Crystals that contain chromium: shear modulus, transverse speed of sound and volume per atom

This table contains 10 crystals that contain chromium and their shear modulus, transverse speed of sound and volume per atom, each calculated with MACE-MPA-0 in MACE. Some of these crystals exist only on paper, and calculations of this type do not tell whether all of them can be made.

```
crystal	structure	shear modulus (GPa)	transverse speed of sound (km/s)	volume per atom (Å³)
Sr2CrMoO8	I-4m2	18	2.23	16.9
Ta4Cr2N3	C2/m	80	2.47	12.2
Hf4CrN5	I4/m	107	2.93	11.2
Hf4VCr2N7	C2/m	100	3.03	10.5
Cr5Mo3	P4/mmm	104	3.50	13.4
Cr2AlCo	F-43m	83	3.53	11.9
Zr4VCr2N7	C2/m	104	3.93	10.9
Cr3MoSi4	R3	105	4.28	13.2
CrMoP2	P-3m1	131	4.52	13.5
Ti3CrN4	Pm-3m	125	4.69	9.2
```

In most cases, a higher transverse speed of sound goes with a higher shear modulus. The tendency does not hold for Cr2AlCo and Hf4CrN5. Although Cr2AlCo has the higher transverse speed of sound, 3.53 km/s compared with 2.93 km/s, its shear modulus of 83 GPa is lower than the 107 GPa of Hf4CrN5. The highest shear modulus in the table belongs to CrMoP2, at 131 GPa. The lowest shear modulus belongs to Sr2CrMoO8, at 18 GPa.